# Results for crystals that contain chlorine: volume per atom and minimum direct gap

For 9 crystals that contain chlorine, the volume per atom and minimum direct gap were calculated with optB88-vdW using CP2K, and the results are given below.

```
crystal	volume per atom (Å³)	minimum direct gap (eV)
CsPbCl3 (cubic perovskite)	36.80	2.1
CsRbICl (P4mm)	47.45	4.1
SrGeCl4 (P4/nmm)	25.61	3.3
Bi4BrCl3O4 (Amm2)	20.23	2.4
CsCdCl3 (cubic perovskite)	29.72	2.1
NaLiBrCl (R3m)	21.52	4.5
Ca2CdSnCl8 (P4mm)	28.04	2.3
CaCl2 (Pnnm)	27.51	5.4
Cs2PtCl3F3 (Fmm2)	25.02	1.7
```

Of all entries, CaCl2 has the largest minimum direct gap, 5.4 eV, and Cs2PtCl3F3 the smallest, 1.7 eV. No clear tendency links the volume per atom of these crystals to their minimum direct gap. Ca2CdSnCl8 and CaCl2 have nearly the same volume per atom, 28.04 Å³ and 27.51 Å³, but clearly different minimum direct gap: 2.3 eV against 5.4 eV.